## Maximum gap near the Fermi level, change in volume per atom and distance to the site's neighbours for a set of point defects in crystals that contain gallium

Listed below are the maximum gap near the Fermi level, change in volume per atom and distance to the site's neighbours of 10 point defects in crystals that contain gallium, as calculated in GPAW 26.7.0 with PBE+D3(BJ).

```
crystal	crystal structure	defect	max. gap near the Fermi level (eV)	change in volume (%)	mean distance to neighbours (Å)
GaP	zinc blende	6.25% Ge	1.1	0.7	2.41
Ga2SeS	P3m1	4.17% Zn	0.8	-0.8	2.42
GaAlP2	R3m	Ge-doped, +4.5% biaxial strain in the (0001) plane, cell of 28 atoms	0.7	0.0	2.48
GaInTeSe	R3m	14.3% Hg, −2.4% biaxial strain in the (0001) plane	0.6	-1.6	2.67
GaInS2	P-6m2	25% Cd	0.6	-0.9	2.54
GaSe	R3m	Hg-doped, cell of 28 atoms	0.5	0.1	2.66
GaInSeS	R3m	Cd-doped, cell of 28 atoms	0.4	-1.0	2.61
GaIn3Se2S2	R3m	As-doped, cell of 32 atoms	0.3	-0.8	2.61
GaIn3Se4	Pm	8.33% Sn	0.3	0.6	2.71
Ga4Te2SeS	P3m1	6.25% Sn	0.2	1.3	2.76
```

Within this table, the change in volume per atom and the maximum gap near the Fermi level show no clear relation to each other.